### Data set: mean nearest-neighbour distance and density of crystals of four elements

For 9 crystals of four elements, we report the mean nearest-neighbour distance and density as obtained from calculations with r2SCAN+D3(BJ), run in VASP. The mean atomic mass in the table is not a result of the calculations but follows directly from the chemical formula.

| crystal | structure | mean nearest-neighbour distance (Å) | mean atomic mass (u) | density (g/cm³) |
|---|---|---|---|---|
| HfPt3Te4Se4 | P3m1 | 2.59 | 132.50 | 8.85 |
| Bi5SbTe4S5 | Cm | 2.82 | 122.49 | 6.79 |
| ZrTaSnSe6 | P3m1 | 2.66 | 96.08 | 6.50 |
| VW2MoS8 | Pmm2 | 2.38 | 64.25 | 6.03 |
| V2ReWS8 | Pmm2 | 2.35 | 60.70 | 5.84 |
| Sc5SbTe7Se2 | P3m1 | 2.85 | 93.18 | 5.35 |
| Al4Sb3As3P4 | R3m | 2.45 | 58.70 | 4.12 |
| AlGa2B3N6 | P3m1 | 1.76 | 23.57 | 3.97 |
| MgCdH4O4 | C2/m | 1.21 | 20.47 | 3.89 |

The mean nearest-neighbour distance is largest for Sc5SbTe7Se2, with 2.85 Å, and smallest for MgCdH4O4, with 1.21 Å. In general, the mean atomic mass follows the mean nearest-neighbour distance: where the mean nearest-neighbour distance is larger, the mean atomic mass is usually higher too. One departure from this trend is Sc5SbTe7Se2: its mean nearest-neighbour distance of 2.85 Å is larger than that of HfPt3Te4Se4 (2.59 Å), yet its mean atomic mass, 93.18 u, is lower than the 132.50 u of HfPt3Te4Se4.